We calculated the density and minimum direct gap for 10 crystals that contain lithium, using PBE+D3 in Quantum ESPRESSO, and collected the results in the table that follows. Keep in mind that the mean atomic mass is fixed by the formula and isn't calculated.

| crystal | structure | density (g/cm³) | mean atomic mass (u) | minimum direct gap (eV) |
|---|---|---|---|---|
| LiCl | wurtzite | 1.8 | 21.2 | 6.1 |
| Li2O | antifluorite | 2.1 | 10.0 | 5.7 |
| LiCl | rock salt | 2.1 | 21.2 | 6.5 |
| LiF | rock salt | 2.7 | 13.0 | 9.3 |
| Li2Se | antifluorite | 3.0 | 31.0 | 3.6 |
| LiBr | rock salt | 3.6 | 43.4 | 5.1 |
| BaLiCl3 | cubic perovskite | 3.6 | 50.1 | 4.4 |
| BaLiH3 | cubic perovskite | 3.9 | 29.5 | 2.7 |
| LiSbO2 | P3m1 | 4.4 | 40.2 | 1.9 |
| BaLiF3 | cubic perovskite | 5.2 | 40.3 | 6.7 |

Of all the crystals here, the density is highest for BaLiF3 (5.2 g/cm³) and lowest for LiCl (wurtzite) (1.8 g/cm³). The density and the mean atomic mass go the same way on the whole, in that the higher the one, the higher the other, as a rule rather than without fail. An exception is LiSbO2: its density is higher than that of BaLiCl3 (4.4 g/cm³ against 3.6 g/cm³), yet its mean atomic mass is lower (40.2 u against 50.1 u). The volume per atom explains it: 23.1 Å³ for BaLiCl3 against 15.2 Å³ for LiSbO2. That outweighs the heavier atoms of BaLiCl3, so BaLiCl3 ends up less dense. The 3 crystals that contain barium have a mean density of 4.2 g/cm³, while the others average 2.8 g/cm³.